This table contains calculated values of the Young's modulus, density and elastic constant C11 for 8 crystals that contain aluminium. The calculations were made with EAM in LAMMPS 22 Jul 2025.

```
crystal   structure  Young's modulus (GPa)  density (g/cm³)  C11 (GPa)
AlCoPt2         R3m                  165.2             13.9     307.57
AlNi6Pt      P4/mmm                  156.1             10.2     206.60
Al4Pt        I4/mmm                  105.6              6.4     179.49
AlCu2Ag2        R3m                   87.8              8.1     169.31
Al4Cu          R-3m                   84.6              3.6     143.91
Ti2AlCu        P3m1                   80.2              4.7     137.74
Al4NiCu2        R3m                   75.4              4.7     127.48
Al6Ag           R-3                   71.5              3.8     125.61
```

Where the density is higher, the elastic constant C11 is usually higher too. An exception is Al4NiCu2: its density is higher than that of Al4Cu (4.7 g/cm³ against 3.6 g/cm³), yet its elastic constant C11 is lower (127.48 GPa against 143.91 GPa). A mean density of 10.2 g/cm³ is found for the 3 crystals that contain platinum, compared with 5.0 g/cm³ for the rest.